This table summarises the density of states near the Fermi level, mean nearest-neighbour distance and density of 7 crystals that contain vanadium. The values are not measured but were calculated with PBEsol in the unnamed code. The column of mean atomic mass is obtained from the formula of each crystal rather than from the calculations.

| crystal | structure | DOS within 0.2 eV of the Fermi level (states/eV per atom) | mean nearest-neighbour distance (Å) | density (g/cm³) | mean atomic mass (u) |
|---|---|---|---|---|---|
| VAlC2 | R-3m | 0.25 | 2.073 | 4.7 | 25 |
| Ca2VMnO6 | P4/mmm | 0.22 | 2.005 | 4.5 | 28 |
| ZrTi2VN4 | P4/mmm | 0.51 | 2.051 | 6.2 | 37 |
| Hf2Ti2VN5 | Imm2 | 0.51 | 2.130 | 9.5 | 57 |
| VCrAs2 | Pmc2_1 | 0.79 | 2.386 | 7.4 | 63 |
| TaVSi | P3m1 | 0.61 | 2.501 | 9.3 | 87 |
| VW | Cmmm | 0.90 | 2.618 | 13.6 | 117 |

- The density of states near the Fermi level is highest for VW, at 0.90 states/eV per atom, and lowest for Ca2VMnO6, at 0.22 states/eV per atom.
- As a rule, though with some exceptions, the crystals with a higher density of states near the Fermi level are also those with a higher mean atomic mass.
- One departure concerns VAlC2 and Ca2VMnO6. With a density of states near the Fermi level of 0.25 states/eV per atom, VAlC2 exceeds Ca2VMnO6 (0.22 states/eV per atom), while its mean atomic mass, at 25 u, is lower than that of Ca2VMnO6, at 28 u.

These calculations leave open whether each crystal can be prepared. Some of the structures considered are known only on paper.